All values in the following table come from PET-OMat-S calculations in UPET 0.3.1 and give the Young's modulus and lattice parameter a of 7 crystals of space group Pm-3m that contain hydrogen.

```
crystal  Young's modulus (GPa)  a (Å)
AlFe3H                     196  3.680
Mg3H3N                     156  4.220
Co3NiH4                    207  3.706
Mg3AsH3                     83  4.940
Mg3SbH3                     63  5.250
Mg3PH3                      91  4.822
CoNi3H4                    161  3.710
```

Of all the crystals in the table, Mg3SbH3 has the largest lattice parameter a at 5.250 Å, while AlFe3H has the smallest at 3.680 Å. As a rule of thumb for this table, a higher Young's modulus goes along with a smaller lattice parameter a, though not in every case. Co3NiH4 and AlFe3H break the pattern: Co3NiH4 has the higher Young's modulus of the two (207 GPa versus 196 GPa), and still its lattice parameter a (3.706 Å) is larger than that of AlFe3H (3.680 Å). Averaged over the 4 crystals that contain magnesium, the lattice parameter a is 4.808 Å, compared with 3.699 Å for the rest. A clean trend appears in the series Mg3PH3 4.822 Å, Mg3AsH3 4.940 Å, Mg3SbH3 5.250 Å: as one element is exchanged for the next one down its group, the lattice parameter a goes up at each step.